## Results on mean nearest-neighbour distance, density and shear modulus for crystals of space group Cm

So far, 20 crystals of space group Cm have been calculated with PET-MAD-S 1.6+D3(BJ) in UPET, and their mean nearest-neighbour distance, density and shear modulus are listed in the table.

| crystal | mean nearest-neighbour distance (Å) | density (g/cm³) | shear modulus (GPa) |
|---|---|---|---|
| Tl2Pt4Bi3I3 | 2.7478 | 10.7 | 12.5 |
| Zn2BeHg3Te6 | 2.6187 | 6.9 | 17.8 |
| SbAsTe2Se | 2.8484 | 6.2 | 18.4 |
| Sb4Te2Se3S | 2.7912 | 5.9 | 17.6 |
| YScN2 | 2.2876 | 5.2 | 138.2 |
| WMoTe2S2 | 2.5113 | 7.8 | 38.0 |
| Sc3Al2InN6 | 2.0951 | 5.1 | 123.7 |
| AlGaIn2Sb4 | 2.6895 | 5.4 | 23.7 |
| Sc4AlGa2InN8 | 2.1369 | 5.7 | 132.1 |
| Cd3Br5Cl | 2.7242 | 5.1 | 10.8 |
| AlGa2In3Se3S3 | 2.4795 | 4.6 | 19.1 |
| YSc5InN7 | 2.2282 | 5.3 | 142.3 |
| In6TeSe2S3 | 2.6034 | 5.1 | 15.2 |
| GaInSb2 | 2.6963 | 5.7 | 24.3 |
| Al3As2P | 2.3986 | 3.3 | 42.7 |
| Mg5PbSe3S3 | 2.4941 | 3.6 | 11.3 |
| W3MoS6O2 | 2.2308 | 7.2 | 37.6 |
| Bi4Te3SeS2 | 2.9578 | 7.4 | 20.2 |
| Bi2Sb2Se3S3 | 2.7886 | 6.3 | 22.3 |
| YAlGaN3 | 1.9592 | 5.0 | 75.3 |

The highest shear modulus in the table belongs to YSc5InN7, at 142.3 GPa, and the lowest to Cd3Br5Cl, at 10.8 GPa. Looking across the table, mean nearest-neighbour distance tends to fall as shear modulus rises, although the trend is not strict. For Bi2Sb2Se3S3 and Mg5PbSe3S3, things go the other way: Bi2Sb2Se3S3 leads in shear modulus with 22.3 GPa against 11.3 GPa, but its mean nearest-neighbour distance is larger, at 2.7886 Å compared with 2.4941 Å. The 4 crystals that contain scandium have a mean shear modulus of 134.1 GPa, and the others one of 25.4 GPa.